**Calculated band gap and formation energy for crystals of space group Pmn2_1 that contain oxygen**

Listed below are the band gap and formation energy of 12 crystals of space group Pmn2_1 that contain oxygen. The values were calculated with GPAW at the PBE level. The mean atomic mass column is determined by the formula of each crystal, not by the calculations.

```json
[
  {"crystal": "HfWO5", "band gap (eV)": 0.94, "mean atomic mass (u)": 63.2, "formation energy (eV/atom)": -2.60},
  {"crystal": "WSnO5", "band gap (eV)": 0.90, "mean atomic mass (u)": 54.6, "formation energy (eV/atom)": -1.78},
  {"crystal": "TaNbO5", "band gap (eV)": 2.19, "mean atomic mass (u)": 50.6, "formation energy (eV/atom)": -2.75},
  {"crystal": "BaSrZr2O6", "band gap (eV)": 3.51, "mean atomic mass (u)": 50.3, "formation energy (eV/atom)": -3.28},
  {"crystal": "TiTaO4", "band gap (eV)": 0.00, "mean atomic mass (u)": 48.8, "formation energy (eV/atom)": -2.82},
  {"crystal": "ZnGeO2", "band gap (eV)": 1.76, "mean atomic mass (u)": 42.5, "formation energy (eV/atom)": -1.14},
  {"crystal": "TiSnO4", "band gap (eV)": 1.76, "mean atomic mass (u)": 38.4, "formation energy (eV/atom)": -2.30},
  {"crystal": "InHO2", "band gap (eV)": 1.76, "mean atomic mass (u)": 37.0, "formation energy (eV/atom)": -1.37},
  {"crystal": "TiNbO4", "band gap (eV)": 0.00, "mean atomic mass (u)": 34.1, "formation energy (eV/atom)": -2.78},
  {"crystal": "TiGeO4", "band gap (eV)": 1.56, "mean atomic mass (u)": 30.7, "formation energy (eV/atom)": -2.30},
  {"crystal": "YHO2", "band gap (eV)": 4.86, "mean atomic mass (u)": 30.5, "formation energy (eV/atom)": -2.64},
  {"crystal": "Mn3O2F4", "band gap (eV)": 0.00, "mean atomic mass (u)": 30.3, "formation energy (eV/atom)": -2.04}
]
```

Within this table, the formation energy shows no systematic dependence on the band gap.

The band gaps calculated with PBE are expected to be smaller than those found in experiment.